Crystals of space group I-42d and their cohesive energies

The cohesive energies of 10 crystals of space group I-42d were calculated with r2SCAN in VASP, and the results are collected in the following table. Unlike the other columns, the mean atomic mass is determined by the formula alone and was not calculated.

| crystal | mean atomic mass (u) | cohesive energy (eV/atom) |
|---|---|---|
| LiAlO2 | 16 | 5.6 |
| NaPN2 | 20 | 4.3 |
| AgPN2 | 42 | 4.1 |
| SnSe2 | 92 | 3.1 |
| AgAsN2 | 53 | 3.3 |
| CuPN2 | 31 | 4.5 |
| SnS2 | 61 | 3.4 |
| LiBS2 | 20 | 4.3 |
| LiAlS2 | 25 | 4.2 |
| CuBS2 | 35 | 4.4 |

The cohesive energy ranges from 3.1 eV/atom for SnSe2 to 5.6 eV/atom for LiAlO2. Cohesive energy and mean atomic mass are negatively correlated in this set: crystals whose cohesive energy is higher mostly have a lower mean atomic mass. One exception concerns CuPN2 and NaPN2. The cohesive energy is higher for CuPN2 (4.5 eV/atom) than for NaPN2 (4.3 eV/atom), whereas the mean atomic mass is higher for CuPN2 (31 u) than for NaPN2 (20 u). Averaged over the 3 crystals that contain lithium, the cohesive energy is 4.7 eV/atom. For the remaining crystals the mean is 3.9 eV/atom.